Ionisation energy, band gap, surface energy and electron affinity of films with (11-20) faces

The table below lists the ionisation energy, band gap, surface energy and electron affinity of 11 films with (11-20) faces, calculated with PBE in Quantum ESPRESSO 7.5.

| crystal | crystal structure | film | ionisation energy (eV) | band gap (eV) | surface energy (J/m²) | electron affinity (eV) |
|---|---|---|---|---|---|---|
| Sc2AlInN4(11-20) | P3m1 | 6.9 Å | 4.46 | 1.54 | 1.3 | 2.92 |
| ZnSnO3(11-20) | R3c | 10.7 Å | 6.99 | 0.85 | 1.2 | 6.14 |
| Al2PN(11-20) | R3m | 5.2 Å | 5.20 | 0.85 | 0.8 | 4.36 |
| Ca2PI(11-20) | R-3m | 17.2 Å | 3.90 | 1.45 | 0.7 | 2.45 |
| Y4CdAs4S(11-20) | R3m | 6.8 Å | 4.14 | 0.76 | 0.6 | 3.38 |
| Al3Ga2Sb4As(11-20) | R3m | 6.5 Å | 4.87 | 0.16 | 0.5 | 4.71 |
| AlInHgO4(11-20) | R3m | 6.7 Å | 6.11 | 1.15 | 0.5 | 4.95 |
| Ga2PN(11-20) | R3m | 7.1 Å | 5.32 | 0.96 | 0.4 | 4.36 |
| GaInSb2(11-20) | P3m1 | 4.5 Å | 5.04 | 1.34 | 0.3 | 3.70 |
| LiCl(11-20) | wurtzite | 5.9 Å | 7.43 | 5.78 | 0.2 | 1.66 |
| Ge2SnTeSe2(11-20) | P3m1 | 4.2 Å | 4.90 | 1.03 | 0.2 | 3.87 |

In most cases, the crystal with the larger electron affinity has the smaller band gap. Against the tendency, the band gap of AlInHgO4(11-20) is larger than that of Y4CdAs4S(11-20) (1.15 eV against 0.76 eV), even though AlInHgO4(11-20) has the larger electron affinity (4.95 eV against 3.38 eV).